This table holds calculated values for 10 crystals with the rock-salt structure. It gives their minimum direct gaps. LDA in FLEUR MaX-R8.1 was used. Before these calculations, the structures were relaxed with PBE. Mean atomic mass is fixed by the formula. It is not an output of the calculations.

| crystal | minimum direct gap (eV) | mean atomic mass (u) |
|---|---|---|
| PbS | 0.356 | 119.6 |
| CsCl | 4.424 | 84.2 |
| NaF | 5.750 | 21.0 |
| GaN | 2.400 | 41.9 |
| PbSe | 0.322 | 143.1 |
| MgO | 4.413 | 20.2 |
| PbTe | 0.728 | 167.4 |
| BaS | 2.171 | 84.7 |
| TlCl | 2.296 | 119.9 |
| MgTe | 1.913 | 76.0 |

The minimum direct gap is largest for NaF (5.750 eV) and smallest for PbSe (0.322 eV). Crystals with a higher mean atomic mass mostly have a smaller minimum direct gap. CsCl is an exception. Its mean atomic mass is higher than that of GaN (84.2 u against 41.9 u). But its minimum direct gap is larger: 4.424 eV against 2.400 eV. Compare also TlCl with MgTe. TlCl has the higher mean atomic mass of the two (119.9 u and 76.0 u). Even so, the minimum direct gap of TlCl is larger: 2.296 eV, against 1.913 eV for MgTe. Among the crystals, 3 contain lead. On average, their minimum direct gap is 0.469 eV. The remaining crystals average 3.338 eV. CsCl and BaS have nearly the same mean atomic mass, 84.2 u and 84.7 u. Their minimum direct gap differs clearly: 4.424 eV against 2.171 eV.